**Mean nearest-neighbour distance, density, degree of spin polarisation near the Fermi level and maximum atomic spin moment of crystals of three elements**

VASP calculations with PBEsol gave the mean nearest-neighbour distance, density, degree of spin polarisation near the Fermi level and maximum atomic spin moment of the 14 crystals of three elements in the table.

| crystal | structure | mean nearest-neighbour distance (Å) | density (g/cm³) | degree of spin polarisation (%) | max. spin moment of an atom (μB) |
|---|---|---|---|---|---|
| Ag2PtIr | P4/mmm | 2.706 | 16.15 | 2.57 | 0.2 |
| Co2PtRh | P2/m | 2.450 | 13.26 | 58.45 | 1.9 |
| Co3Ni3Pt2 | P-4m2 | 2.539 | 13.20 | 64.17 | 1.8 |
| CoNi2Mo2 | I4mm | 2.497 | 9.90 | 48.77 | 1.1 |
| Co3Ni2Cu3 | Pmm2 | 2.448 | 9.39 | 69.66 | 1.6 |
| Fe3Ni2Pd | C2/m | 2.460 | 9.30 | 56.39 | 2.7 |
| NbCo2Cu | P3m1 | 2.479 | 9.04 | 48.50 | 1.6 |
| VCo4Ni5 | P4/mmm | 2.416 | 8.95 | 69.97 | 1.7 |
| Dy3AlN | Pm-3m | 2.559 | 8.31 | 94.78 | 4.7 |
| Fe2TeO | R-3m | 2.282 | 7.69 | 51.30 | 2.9 |
| CrAgTe2 | R3m | 2.695 | 6.90 | 74.73 | 3.0 |
| Zr2VN | P6_3/mmc | 2.419 | 6.63 | 27.93 | 1.1 |
| Ti3CrN4 | P-6m2 | 2.077 | 5.73 | 20.53 | 0.4 |
| VNF | Cmmm | 1.918 | 4.44 | 86.50 | 1.4 |

In this table, a higher degree of spin polarisation near the Fermi level usually comes with a larger maximum atomic spin moment. The tendency fails for VNF compared with Fe2TeO. Its degree of spin polarisation near the Fermi level is higher (86.50 % against 51.30 %), but its maximum atomic spin moment is smaller (1.4 μB against 2.9 μB). Of all entries, Dy3AlN reaches the largest maximum atomic spin moment, 4.7 μB, while Ag2PtIr has the smallest maximum atomic spin moment, 0.2 μB.